## Crystals of space group Fm-3m: density, lattice parameter a and band gap

For 8 crystals of space group Fm-3m, the density, lattice parameter a and band gap were calculated with PBE+D3 in SIESTA 5.4.2 and are given in the table.

| crystal | density (g/cm³) | a (Å) | band gap (eV) |
|---|---|---|---|
| Cs2InCuI6 | 4.950 | 11.7393 | 0.0 |
| Na6CdI8 | 4.093 | 12.7111 | 2.5 |
| Cs2GeF6 | 4.077 | 9.0334 | 5.9 |
| Na6CdCl8 | 2.479 | 11.2673 | 4.3 |
| Na6CdBr8 | 3.548 | 11.8533 | 3.5 |
| Rb2CaMgF6 | 3.629 | 8.6144 | 6.8 |
| SrCaSn2O6 | 5.561 | 8.1969 | 0.8 |
| Cs2LiBiBr6 | 4.493 | 11.2420 | 2.8 |

Where the density is higher, the band gap is usually smaller. Cs2GeF6 does not follow this tendency. Compared with Na6CdBr8, it has the higher density (4.077 g/cm³ against 3.548 g/cm³), but the larger band gap (5.9 eV against 3.5 eV). Rb2CaMgF6 and Na6CdCl8 also run counter to the tendency, since for Rb2CaMgF6 a higher density (3.629 g/cm³ vs. 2.479 g/cm³ for Na6CdCl8) is accompanied by a larger band gap (6.8 eV vs. 4.3 eV for Na6CdCl8).

The band gaps from PBE+D3 are, as a rule, smaller than measured band gaps.